Below are the density of states near the Fermi level and work function of 11 films that contain titanium. All values come from calculations with r2SCAN in VASP. All crystal structures had first been relaxed with PBEsol, and the calculations start from these.

| crystal | crystal structure | film | DOS within 0.2 eV of the Fermi level (states/eV per atom) | work function (eV) |
|---|---|---|---|---|
| HfTi2N3(110) | I4/mmm | 8.7 Å | 0.46 | 2.31 |
| Ti4CN(100) | I-4m2 | 6.2 Å | 0.62 | 3.50 |
| Ti2N(001) | I4_1/amd | 8.8 Å | 0.49 | 3.60 |
| YTiGe(100) | P4/nmm | 6.0 Å | 1.35 | 3.71 |
| TiSiGe(001) | P2/c | 4.3 Å | 0.70 | 3.87 |
| TiGe2(100) | Fddd | 6.2 Å | 0.74 | 4.06 |
| TiPtSi2(010) | Pmn2_1 | 5.5 Å | 0.60 | 4.14 |
| TiAl2(010) | Cmmm | 18.1 Å | 0.43 | 4.35 |
| Ti2VSi3(010) | Amm2 | 7.5 Å | 0.64 | 4.48 |
| TiNbSi4(100) | Pmma | 5.4 Å | 0.39 | 4.60 |
| TiWSi4(010) | Amm2 | 10.0 Å | 0.52 | 4.65 |

- No clear connection between the density of states near the Fermi level and the work function can be read from this table.
- The density of states near the Fermi level ranges from 0.39 states/eV per atom for TiNbSi4(100) to 1.35 states/eV per atom for YTiGe(100).
- Among the crystals, 3 contain germanium. Their mean density of states near the Fermi level is 0.93 states/eV per atom, while the other crystals have a mean of 0.52 states/eV per atom.